## Results for crystals of space group Pmm2: band gaps

The table lists the band gaps of 9 crystals of space group Pmm2, calculated with HSE06@PBE in GPAW. All structures used here had first been relaxed with PBE. The mean atomic mass is not a result of the calculations but follows directly from the formula.

| crystal | mean atomic mass (u) | band gap (eV) |
|---|---|---|
| Al3InAs2P2 | 51 | 1.80 |
| SiGe3O8 | 31 | 3.89 |
| Zn2Cd2GePbO8 | 55 | 1.48 |
| MgZn2S3 | 42 | 3.43 |
| BaPbAsI | 137 | 0.55 |
| Al2In2AsP3 | 56 | 1.86 |
| CaMgAsI | 67 | 1.72 |
| ZnCdSeS | 72 | 1.77 |
| Zn2Cd2TeS3 | 72 | 1.13 |

Of the crystals in the table, SiGe3O8 has the largest band gap, 3.89 eV, and BaPbAsI the smallest band gap, 0.55 eV. A larger band gap is, for the most part, accompanied by a lower mean atomic mass. The tendency does not hold for ZnCdSeS and Zn2Cd2GePbO8. Although ZnCdSeS has a larger band gap (1.77 eV, compared with 1.48 eV), its mean atomic mass is higher: 72 u against 55 u.